How crystals that contain tantalum differ in density, formation energy and volume per atom

Here are 13 crystals that contain tantalum, with their density, formation energy and volume per atom as calculated with PET-OMAD-S using UPET. The mean atomic mass is not a result of the calculations. It follows directly from the chemical formula.

| crystal | structure | density (g/cm³) | mean atomic mass (u) | formation energy (eV/atom) | volume per atom (Å³) |
|---|---|---|---|---|---|
| Ta3Si5C8 | P-4 | 6.881 | 48.71 | 0.084 | 11.75 |
| TaAl | CsCl type | 10.534 | 103.97 | 0.076 | 16.39 |
| TaAl | WC type | 10.313 | 103.97 | −0.179 | 16.74 |
| HfTi2TaSi4 | Pmmm | 7.705 | 70.94 | −0.501 | 15.29 |
| TaWMo2Si8 | I-4m2 | 7.964 | 65.11 | −0.525 | 13.58 |
| HfTa5C6 | P-3m1 | 14.373 | 96.28 | −0.765 | 11.12 |
| Ti3Ta3Al2C4 | P3m1 | 8.600 | 65.70 | −0.771 | 12.69 |
| TaNb3As2P2 | Pmm2 | 8.512 | 83.93 | −0.882 | 16.37 |
| TaN | wurtzite | 12.672 | 97.48 | −0.889 | 12.77 |
| Ta2Nb2CN3 | Cmm2 | 11.573 | 75.22 | −1.132 | 10.79 |
| TiTa3N4 | P-6m2 | 12.940 | 80.84 | −1.324 | 10.37 |
| TaNb5N6 | P-6m2 | 9.467 | 60.79 | −1.353 | 10.66 |
| HfTaN2 | Imm2 | 14.461 | 96.86 | −1.466 | 11.12 |

- As a rule, volume per atom and formation energy rise together in this table.
- Not every pair fits. With a volume per atom of 16.37 Å³, TaNb3As2P2 is ahead of Ta3Si5C8 at 11.75 Å³, but its formation energy of −0.882 eV/atom is lower than the 0.084 eV/atom of Ta3Si5C8.
- Ta3Si5C8 tops the list for formation energy with 0.084 eV/atom, while HfTaN2 comes last with −1.466 eV/atom.
- In volume per atom, TaAl (CsCl type) and TaNb3As2P2 hardly differ (16.39 Å³ and 16.37 Å³), yet the formation energy of TaAl (CsCl type) is 0.076 eV/atom while that of TaNb3As2P2 is −0.882 eV/atom.